For 12 films with (110) faces we tabulate the ionisation energy and minimum direct gap. These are computed results, obtained with RPBE using SIESTA. The crystal structures had been relaxed beforehand with a different method, PBEsol.

| crystal | crystal structure | film | ionisation energy (eV) | minimum direct gap (eV) |
|---|---|---|---|---|
| SiO2(110) | – | 9 Å, O at the surface | 7.594 | 3.427 |
| ScPO4(110) | I4_1/amd | 7.0 Å | 7.557 | 4.128 |
| TiO2(110) | C2/m | 7.1 Å | 7.098 | 2.943 |
| BN(110) | zinc blende | 8.9 Å | 6.527 | 2.730 |
| BaZnF4(110) | Cmc2_1 | 12.1 Å | 5.919 | 5.320 |
| ZrHfO4(110) | I4_1/a | 3.6 Å | 5.851 | 3.806 |
| AlN(110) | zinc blende | 6.2 Å | 5.599 | 2.866 |
| Si3Ge2(110) | C2/m | 7.7 Å, H-capped | 4.764 | 1.796 |
| CuBr(110) | zinc blende | 4.0 Å | 4.598 | 2.098 |
| ReMoTe2S2(110) | Imm2 | 10.0 Å | 4.453 | 0.355 |
| ScN(110) | rock salt | 6.3 Å | 2.907 | 1.134 |
| YSc2N3(110) | I4/mmm | 4.6 Å | 2.456 | 0.375 |

For the minimum direct gap, the extremes are BaZnF4(110) (5.320 eV) and ReMoTe2S2(110) (0.355 eV), the former being the largest and the latter the smallest. The minimum direct gap and the ionisation energy tend to rise together: a larger minimum direct gap mostly goes with a higher ionisation energy. Compare BaZnF4(110) with SiO2(110). The minimum direct gap is 5.320 eV for BaZnF4(110) and 3.427 eV for SiO2(110), so BaZnF4(110) has the larger minimum direct gap, but its ionisation energy is lower: 5.919 eV against 7.594 eV. If we separate out the 4 crystals that contain oxygen, their mean minimum direct gap comes to 3.576 eV, compared with 2.084 eV for the rest.